### Computed surface energy and mean nearest-neighbour distance of films that contain gallium

This table covers 17 films that contain gallium. The columns give surface energy and mean nearest-neighbour distance, calculated with MACE-MPA-0 using MACE.

| crystal | crystal structure | film | surface energy (J/m²) | mean nearest-neighbour distance (Å) |
|---|---|---|---|---|
| TiGa3(100) | I4/mmm | 3.8 Å | 1.236 | 2.683 |
| GaIn2Sb2P(010) | Imm2 | 13.3 Å | 0.369 | 2.608 |
| GaFe3(111) | Cu3Au type | 8.3 Å | 1.730 | 2.525 |
| Ga2InSbAs2(11-20) | P3m1 | 6.4 Å | 0.453 | 2.520 |
| Ga2SbAs(11-20) | R3m | 6.2 Å | 0.451 | 2.509 |
| MnGaNi2(100) | I4/mmm | 3.8 Å | 1.652 | 2.481 |
| GaIn3P4(010) | Cm | 6.1 Å | 0.582 | 2.459 |
| Al2GaAs3(100) | Imm2 | 6.0 Å | 0.630 | 2.447 |
| LiGaSe2(110) | I-42d | 8.3 Å | 0.381 | 2.420 |
| AlGaIn2P4(010) | Cm | 10.0 Å | 0.564 | 2.407 |
| Ga5InP6(010) | Cm | 5.8 Å | 0.695 | 2.364 |
| GaP(110) | zinc blende | 11.6 Å | 0.739 | 2.357 |
| GaCuS2(11-20) | P3m1 | 5.7 Å | 0.301 | 2.250 |
| Ga3AsN2(100) | Imm2 | 6.9 Å | 0.535 | 1.999 |
| ScGaN2(11-20) | R3m | 8.3 Å | 1.228 | 1.960 |
| AlGa3In2N6(10-10) | P31m | 14.8 Å | 1.367 | 1.951 |
| Ga3InN4(010) | Cm | 8.3 Å | 1.378 | 1.941 |

For the surface energy, GaCuS2(11-20) marks the low end of the table and GaFe3(111) the high end. No clear pattern links the mean nearest-neighbour distance to the surface energy in this set.

For the 3 crystals that contain antimony, the mean surface energy is 0.424 J/m². For the rest it is 0.930 J/m². The mean nearest-neighbour distance hardly separates Ga2SbAs(11-20) (2.509 Å) from MnGaNi2(100) (2.481 Å). The surface energy does, at 0.451 J/m² and 1.652 J/m².